### Calculated outward shift of the neighbours and maximum shift of a host atom for phosphorus vacancies

For 11 phosphorus vacancies, outward shift of the neighbours and maximum shift of a host atom were calculated with PBEsol, using Quantum ESPRESSO 7.5. The results are collected below.

| crystal | crystal structure | defect | mean outward shift of neighbours (Å) | max. shift of a host atom (Å) |
|---|---|---|---|---|
| LaYP2O8 | I-4m2 | P vacancy (site 1 of 2), cell of 35 atoms | -0.307 | 1.546 |
| Al3In3Sb4P2 | P3m1 | P vacancy (site 2 of 2), cell of 35 atoms | -0.329 | 0.691 |
| In3AsP2 | P3m1 | P vacancy (site 2 of 2), cell of 23 atoms | -0.197 | 0.513 |
| ZrRuP | P-62m | P vacancy (next to 6 Ru and 3 Zr), cell of 26 atoms | -0.034 | 0.442 |
| AlP | wurtzite | P vacancy, cell of 35 atoms | -0.209 | 0.349 |
| Al3BAs2P2 | P3m1 | P vacancy (next to 4 Al), cell of 31 atoms | -0.195 | 0.287 |
| Al3As2P | I-4m2 | P vacancy, cell of 29 atoms | -0.206 | 0.227 |
| Au2P3 | C2/m | P vacancy (3-fold site), cell of 29 atoms | -0.207 | 0.217 |
| B6P5N | Cm | P vacancy (site 3 of 3), cell of 35 atoms | 0.033 | 0.195 |
| GaP | zinc blende | P vacancy, cell of 31 atoms | -0.194 | 0.194 |
| ZrP | rock salt | P vacancy, cell of 31 atoms | 0.121 | 0.121 |

Outward shift of the neighbours and maximum shift of a host atom mostly change in opposite directions, with larger outward shifts of the neighbours going along with smaller maximum shifts of a host atom. The P vacancy in ZrRuP and the P vacancy in Au2P3 go against this. The P vacancy in ZrRuP has the larger outward shift of the neighbours (-0.034 Å against -0.207 Å), yet its maximum shift of a host atom, 0.442 Å, is larger than that of the P vacancy in Au2P3, 0.217 Å. A mean outward shift of the neighbours of -0.235 Å holds for the 4 crystals that contain aluminium. The rest average -0.112 Å.